Below you will find 9 point defects in crystals that contain tungsten. Their distance to the site's neighbours, substitution energy and change in volume per atom were calculated with PET-OMat-S+D3(BJ), and UPET was the program used.

```
crystal     crystal structure                      defect  mean distance to neighbours (Å)  substitution energy (eV)  change in volume (%)
WMoSe4                  P-6m2  Bi-doped, cell of 24 atoms                            2.803                     4.726                 4.606
W4SeS7                   P3m1  Bi-doped, cell of 36 atoms                            2.853                     2.522                 1.845
W3MoSe4S4                P3m1  As-doped, cell of 36 atoms                            2.566                     1.696                 0.177
W3MoSe2S6                  Pm   P-doped, cell of 24 atoms                            2.447                     1.425                −0.833
WMo3Te4Se4               P3m1  Bi-doped, cell of 36 atoms                            2.842                     1.081                 0.232
WMo3S8                   Pmm2  Cr-doped, cell of 24 atoms                            2.318                     0.706                −1.457
WSeS                    P-6m2  Mo-doped, cell of 36 atoms                            2.521                    −0.379                −0.136
WMoSe2S2                P-6m2  Ta-doped, cell of 24 atoms                            2.552                    −0.619                 0.735
WTeSe                    P3m1   V-doped, cell of 36 atoms                            2.508                    −0.647                −0.697
```

One trend stands out: when the change in volume per atom is larger, the distance to the site's neighbours is in most cases larger too. Exceptions do occur, such as Bi-doped WMoSe4 compared with Bi-doped W4SeS7. With 4.606 % against 1.845 %, Bi-doped WMoSe4 has the larger change in volume per atom, but its distance to the site's neighbours (2.803 Å) is smaller than that of Bi-doped W4SeS7 (2.853 Å). The 6 crystals that contain sulfur have a mean distance to the site's neighbours of 2.543 Å. For the others, the mean is 2.718 Å.

Here every defect is neutral, and the energies assume that atoms are exchanged with the pure elements.